For 15 crystals that contain tantalum, the table gives the longitudinal speed of sound and elastic constant C13 as calculated in UPET at the PET-OMat-S level.

```
crystal              longitudinal speed of sound (km/s)  C13 (GPa)
Ti4TaC5 (R-3m)                                     8.45        147
Ta2Nb3N5 (P-6m2)                                   7.62        148
TaNb4C5 (P-6m2)                                    6.65        168
Zr2HfTaNb2N6 (P3m1)                                6.44        223
TaW2N3 (R32)                                       6.06        230
TaAl3 (I4/mmm)                                     6.03         70
Ta2ZnO6 (P4_2/mnm)                                 5.96        136
TaP (I4_1md)                                       5.72        139
Ti3TaNb4Ru8 (P4mm)                                 5.63        172
Ta5Al2C3 (R-3m)                                    5.58        145
TaCo2Ag (P4/mmm)                                   5.14        173
Ta3Co7W3 (R3m)                                     5.10        144
TaW5Mo2 (I4/mmm)                                   5.09        176
TaNbMo (P3m1)                                      4.79        173
Ti3Ta3Al2 (R32)                                    4.70        117
```

Sorting the rows by longitudinal speed of sound leaves the elastic constant C13 without any recognisable pattern. TaW2N3 and Ta2ZnO6 have nearly the same longitudinal speed of sound, 6.06 km/s and 5.96 km/s, but clearly different elastic constants C13: 230 GPa and 136 GPa. Averaged over the 3 crystals that contain aluminium, the elastic constant C13 is 111 GPa. For the rest it is 169 GPa. TaW2N3 has the highest elastic constant C13 in the table, 230 GPa, and TaAl3 has the lowest elastic constant C13, 70 GPa.